## Values of maximum shift of a host atom and defect formation energy in hafnium vacancies in crystals that contain oxygen

The table lists the maximum shift of a host atom and defect formation energy of 10 hafnium vacancies in crystals that contain oxygen, calculated with PBE in VASP 6.6.1.

| crystal | crystal structure | defect | max. shift of a host atom (Å) | defect formation energy (eV) |
|---|---|---|---|---|
| Hf4Si2GeSnO16 | P-4m2 | Hf vacancy (site 1 of 3), cell of 23 atoms | 1.414 | 16.058 |
| Li2HfWO6 | R3 | Hf vacancy, cell of 39 atoms | 0.719 | 15.800 |
| ZrHfO4 | Cmmm | Hf vacancy, cell of 23 atoms | 0.580 | 16.965 |
| MgHf2ZnO6 | R3 | Hf vacancy (site 1 of 2), cell of 39 atoms | 0.387 | 16.384 |
| ZrHf2TiO8 | C2/m | Hf vacancy, cell of 35 atoms | 0.364 | 16.431 |
| ZrHf3O8 | Pmm2 | Hf vacancy (site 1 of 2), cell of 23 atoms | 0.358 | 16.057 |
| Hf5N5O2 | C2/m | Hf vacancy (next to 5 N and 1 O), cell of 35 atoms | 0.316 | 5.833 |
| Hf2TiVO8 | P2/m | Hf vacancy, cell of 23 atoms | 0.226 | 12.069 |
| Sr2ZrHfO6 | P4/mbm | Hf vacancy, cell of 39 atoms | 0.221 | 16.711 |
| HfO2 | P4_2/nmc | Hf vacancy, cell of 23 atoms | 0.195 | 16.142 |

The Hf vacancy in Hf4Si2GeSnO16 marks the upper end of the maximum shift of a host atom range with 1.414 Å, and the Hf vacancy in HfO2 the lower end with 0.195 Å. The defect formation energy does not follow the maximum shift of a host atom in any clear way.

Charge state: neutral. Reservoir for exchanged atoms: the pure elements.